# Computed net spin moments per atom for crystals of three elements

Listed below are the net spin moments per atom of 15 crystals of three elements, as calculated with PBEsol in GPAW. The geometries used here had been obtained beforehand by relaxation with rev-vdW-DF2. It should be kept in mind that the mean atomic mass follows from the formula and is not a calculated result.

```
crystal,structure,net moment per atom (μB),mean atomic mass (u)
BiFeO3,P4mm,0.000,63
VMoSe4,P-6m2,0.133,77
Ni3BrCl5,Cm,0.667,48
CdNiO4,Amm2,0.032,39
Co3Ag2F8,R-3m,0.692,42
ScFeCl6,R3,0.625,39
CoNiBr4,C2/m,0.832,73
Na2Co3F8,R-3m,0.692,29
MnFeBr6,R3,0.125,74
Li2Co3F8,R-3m,0.692,26
Re4Te7Se,P3m1,0.011,143
MnPb2N2,I4/mmm,0.598,99
CrClO,P2/c,0.000,34
MnBiO3,R3m,0.800,62
MnGeCl6,R3,0.625,43
```

A mean net spin moment per atom of 0.727 μB is obtained for the 4 crystals that contain cobalt, and one of 0.329 μB for the rest. Within this set, the mean atomic mass cannot be inferred from the net spin moment per atom, as no clear trend connects the two.